Listed here are 16 crystals that contain yttrium with their minimum optical phonon frequency, elastic constant C44 and density. The values were calculated with SevenNet-l3i5, using SevenNet.

| crystal | min. optical phonon at Γ (cm⁻¹) | C44 (GPa) | density (g/cm³) |
|---|---|---|---|
| Y3TiN4 (Pm-3m) | −333.03 | 106 | 5.654 |
| YSc2AlN4 (I4/mmm) | −220.41 | 124 | 4.619 |
| Y4MgScFe2 (R-3m) | −35.53 | 7 | 4.735 |
| Y4PN3 (Pm-3m) | 12.85 | 78 | 5.242 |
| YAgSe2 (P3m1) | 32.43 | 15 | 5.112 |
| Y6SnPb (P4/mmm) | 54.69 | 25 | 6.183 |
| YAgF4 (R-3m) | 59.54 | 10 | 4.867 |
| YHF2 (P4/mmm) | 64.57 | 4 | 2.583 |
| LaYFe2O6 (P-3m1) | 81.83 | 76 | 5.247 |
| Y2Sc3N5 (R-3m) | 94.95 | 117 | 4.946 |
| YGaO3 (P6_3/mmc) | 99.49 | 100 | 5.358 |
| Y2AlGaO6 (P-6m2) | 104.57 | 110 | 4.941 |
| Y2CdSiO6 (R-3) | 119.49 | 36 | 5.655 |
| YNbGe2O8 (I-4) | 134.14 | 44 | 5.722 |
| YScN2 (P4/mmm) | 142.12 | 121 | 5.043 |
| YNbSi2O8 (I-4) | 157.43 | 54 | 4.930 |

In this table the highest elastic constant C44 belongs to YSc2AlN4 (124 GPa) and the lowest to YHF2 (4 GPa). Within this set, knowing the elastic constant C44 of a crystal says little about its minimum optical phonon frequency. The 5 crystals that contain nitrogen have a mean elastic constant C44 of 109 GPa, against 44 GPa for the others. An imaginary phonon frequency is listed here as a negative number. Its presence shows that the structure, as given, is not stable.